The following table summarises density and volume per atom for 13 crystals of space group P3m1 that contain nitrogen. The values were computed in the unnamed code at the r2SCAN level. The column of mean atomic mass is derived from the chemical formula alone.

```
crystal  density (g/cm³)  volume per atom (Å³)  mean atomic mass (u)
YGa3N4               5.7                  12.9                    44
Ga4Sb3N              5.6                  24.4                    82
Al2BN3               3.3                   9.0                    18
Ga3AsN2              5.9                  14.7                    52
In2AsN               6.2                  21.5                    80
GaAl3N4              4.0                  10.7                    26
B3AsN2               4.5                   8.3                    23
Ga4SbN3              5.9                  15.6                    55
Ga3SbN2              5.8                  17.0                    60
YAl3N4               3.9                  12.1                    28
Ga3Sb2N              5.7                  22.8                    78
YIn3N4               6.3                  16.2                    61
Ga3P2N               4.6                  17.2                    48
```

A higher mean atomic mass mostly goes with a higher density. The tendency does not hold for Ga4Sb3N compared with Ga3AsN2. With mean atomic mass values of 82 u and 52 u, their densities are 5.6 g/cm³ and 5.9 g/cm³, so the density of Ga4Sb3N is lower. The lower density of Ga4Sb3N compared with Ga3AsN2 is explained by its larger volume per atom, 24.4 Å³ against 14.7 Å³. The higher mean atomic mass of Ga4Sb3N is outweighed by this, as density is mean atomic mass over volume per atom. Each step down the group raises the density, as the series YAl3N4 3.9 g/cm³, YGa3N4 5.7 g/cm³, YIn3N4 6.3 g/cm³ shows.